Crystals of 5 elements: density and band gap

The following table holds 13 crystals of 5 elements. For each of them the density and band gap were calculated with r2SCAN, and the program used was VASP.

```
crystal         structure  density (g/cm³)  band gap (eV)
CoNiIrRuSi8          P2/m            6.348            0.0
CdHg2TeSeS           Imm2            6.926            0.0
CdAg2SnSe2S2         Aem2            5.232            0.0
AlIn3SbAs2P          Amm2            5.009            0.4
Cu2HgSiTe3Se           P1            6.354            0.5
Zn2CdHgTe2Se2        Cmm2            6.186            0.6
AlIn3SbAsP2            Cm            4.824            0.6
MgCdGePbO6             R3            7.349            1.0
TiGeSn2Se4S4           C2            3.878            1.3
Sc6Al3GaIn2N12        P-1            5.270            1.8
ZrHfSiGeO8            P-1            6.509            2.1
KMnCO3F             P-6m2            3.153            2.9
BaNaLaTeO6          F-43m            6.367            3.6
```

The density is highest for MgCdGePbO6, at 7.349 g/cm³, and lowest for KMnCO3F, at 3.153 g/cm³. If we sort the crystals by density, their band gap follows no clear pattern. The density hardly differs between CdAg2SnSe2S2 (5.232 g/cm³) and Sc6Al3GaIn2N12 (5.270 g/cm³). Their band gaps, however, are quite different, 0.0 eV against 1.8 eV. If we take the 4 crystals that contain tellurium, their density averages 6.458 g/cm³. For the rest of the table the average is 5.286 g/cm³.